**Volume per atom, formation energy and density of states near the Fermi level of crystals that contain gold**

We used the unnamed code with PBEsol to calculate the volume per atom, formation energy and density of states near the Fermi level of 10 crystals that contain gold. The table shows what came out. We did not need any calculation for the mean atomic mass, because it comes straight from the formula.

```
crystal,structure,mean atomic mass (u),volume per atom (Å³),formation energy (eV/atom),DOS within 0.2 eV of the Fermi level (states/eV per atom)
Cu4AuSn,F-43m,94.98,13.9,-0.01,0.36
Li3Au3AsP,P3m1,89.70,16.4,-0.32,0.12
Ag8Au,I4/mmm,117.77,16.7,-0.02,0.25
InAu2Pd,I-4m2,153.79,17.0,-0.29,0.39
GaAu5P,P4/mmm,155.08,17.3,0.04,0.33
HfAu2,I4/mmm,190.81,18.0,-0.61,0.48
Ag5AuSn2,Pm,121.72,18.2,-0.07,0.26
YAuSn,P6_3mc,134.86,22.8,-0.90,0.15
Ag3AuPb3Sb,Pmm2,157.99,23.8,0.09,0.36
AgAuPb3,C2,185.29,25.1,0.04,0.43
```

- Crystals with a higher mean atomic mass mostly also have a higher density of states near the Fermi level.
- YAuSn and Cu4AuSn depart from this pattern. The mean atomic mass is higher for YAuSn (134.86 u) than for Cu4AuSn (94.98 u), yet the density of states near the Fermi level of YAuSn, at 0.15 states/eV per atom, is lower than the 0.36 states/eV per atom found for Cu4AuSn.
- The density of states near the Fermi level ranges from 0.12 states/eV per atom for Li3Au3AsP up to 0.48 states/eV per atom for HfAu2.